Shown below are 11 hafnium vacancies with their maximum shift of a host atom, defect formation energy, density of states near the Fermi level and outward shift of the neighbours. All values were calculated with PBE using Quantum ESPRESSO.

| crystal | crystal structure | defect | max. shift of a host atom (Å) | defect formation energy (eV) | DOS within 0.4 eV of the Fermi level (states/eV per atom) | mean outward shift of neighbours (Å) |
|---|---|---|---|---|---|---|
| ZrHf | WC type | Hf vacancy, cell of 35 atoms | 0.0 | 2.2 | 1.050 | -0.008 |
| Hf | fcc | Hf vacancy, cell of 26 atoms | 0.1 | 2.0 | 1.408 | 0.054 |
| HfN | rock salt | Hf vacancy, cell of 31 atoms | 0.1 | -1.7 | 0.290 | 0.057 |
| HfTi2NbN4 | P3m1 | Hf vacancy, cell of 31 atoms | 0.1 | 2.1 | 0.304 | 0.057 |
| HfTiC2 | R-3m | Hf vacancy, cell of 27 atoms | 0.1 | 8.7 | 0.291 | 0.072 |
| ZrHf2TiN4 | Pmm2 | Hf vacancy (site 1 of 2), cell of 31 atoms | 0.1 | 2.4 | 0.358 | 0.087 |
| HfTiCN | R3m | Hf vacancy, cell of 27 atoms | 0.1 | 5.1 | 0.202 | 0.089 |
| Hf2InC | P6_3/mmc | Hf vacancy, cell of 31 atoms | 0.1 | 5.0 | 0.419 | 0.111 |
| Hf2TiCN2 | P3m1 | Hf vacancy (next to 6 N), cell of 23 atoms | 0.1 | 3.0 | 0.199 | 0.105 |
| ZrHfC2 | R-3m | Hf vacancy, cell of 27 atoms | 0.1 | 9.2 | 0.301 | 0.123 |
| Hf3CN2 | P-3m1 | Hf vacancy (next to 3 C and 3 N), +0.8% biaxial strain in the (0001) plane, cell of 23 atoms | 0.1 | 4.3 | 0.164 | 0.100 |

Of the crystals in the table, the Hf vacancy in ZrHfC2 has the largest outward shift of the neighbours at 0.123 Å, and the Hf vacancy in ZrHf has the smallest, at -0.008 Å. There is a tendency for a larger outward shift of the neighbours to go with a higher defect formation energy.

The Hf vacancy in Hf2TiCN2 and the Hf vacancy in HfTiC2 go against this tendency. The outward shift of the neighbours of the Hf vacancy in Hf2TiCN2 is larger (0.105 Å against 0.072 Å), while its defect formation energy is lower: 3.0 eV against 8.7 eV. Grouping the table shows a mean outward shift of the neighbours of 0.100 Å among the 6 crystals that contain carbon and of 0.049 Å among the remainder. All defects considered are neutral. Their energies refer to atoms exchanged with the pure elements.